Calculations with LAK, run in VASP 6.6.1, provide the minimum direct gaps of the 8 crystals that contain bismuth below. The crystal structures come from an earlier relaxation with a different method, PBE. The mean atomic mass does not come from the calculations. It follows from the formula.

```
crystal    structure  minimum direct gap (eV)  mean atomic mass (u)
Li2NbBiO6       Amm2                    0.836                    41
Bi2Se3          Pnma                    1.476                   131
LaBiS3          P3m1                    2.224                    89
BiFeO3           R3c                    2.232                    63
TaBiO4          Cmmm                    2.348                    76
VBi2AsO8         I-4                    2.903                    56
Sc2AlBiO6         R3                    3.139                    42
ScBiO3           R3m                    3.925                    60
```

No crystal here exceeds ScBiO3 in minimum direct gap (3.925 eV), and none falls below Li2NbBiO6 (0.836 eV). The table reveals no clear link between the mean atomic mass and the minimum direct gap.